Here, 16 germanium-doped crystals that contain silicon are listed with their density of states near the Fermi level and substitution energy. Each value was computed with PBEsol in Quantum ESPRESSO 7.5.

| crystal | crystal structure | defect | DOS within 0.4 eV of the Fermi level (states/eV per atom) | substitution energy (eV) |
|---|---|---|---|---|
| FeCo2Si | Heusler | Ge-doped, cell of 32 atoms | 1.073 | 0.9 |
| Ti5Si3 | P6_3/mcm | Ge-doped, cell of 32 atoms | 0.690 | 0.2 |
| NiSi | Pmmn | Ge-doped, cell of 32 atoms | 0.287 | 0.7 |
| MnCo2Si | Heusler | Ge-doped, cell of 32 atoms | 0.382 | 0.8 |
| CoSi2 | I4/mmm | Ge-doped, +1% biaxial strain in the (001) plane, cell of 24 atoms | 0.358 | 0.7 |
| ZrCuSi2 | P4/nmm | Ge-doped, cell of 32 atoms | 0.344 | 0.1 |
| Ta6Ni16Si7 | Fm-3m | Ge-doped, cell of 29 atoms | 0.643 | 1.2 |
| W2MoSi6 | Fmmm | Ge-doped, cell of 27 atoms | 0.133 | 0.7 |
| LaIrSi3 | I4mm | Ge-doped, cell of 25 atoms | 0.315 | 0.2 |
| Zr2Si | I4/mcm | Ge-doped, cell of 24 atoms | 0.567 | 0.1 |
| WSi2 | I4/mmm | Ge-doped, cell of 27 atoms | 0.133 | 0.8 |
| NiPdSi | Amm2 | Ge-doped, cell of 27 atoms | 0.274 | 0.8 |
| Ti3IrSi4 | Pm | Ge-doped, cell of 32 atoms | 0.563 | 0.5 |
| NbSi2 | I4/mmm | Ge-doped, cell of 27 atoms | 0.341 | 0.4 |
| YRu2Si2 | I4/mmm | Ge-doped, cell of 25 atoms | 0.521 | 0.6 |
| Pt2MoSi3 | Pmc2_1 | Ge-doped, cell of 24 atoms | 0.220 | 0.6 |

The mean density of states near the Fermi level differs between two groups. It is 0.604 states/eV per atom for the 3 crystals that contain cobalt. It is 0.387 states/eV per atom for the others. In this table, the density of states near the Fermi level and the substitution energy are not clearly related. The defect energies assume exchange of atoms with the pure elements. The defects themselves are neutral.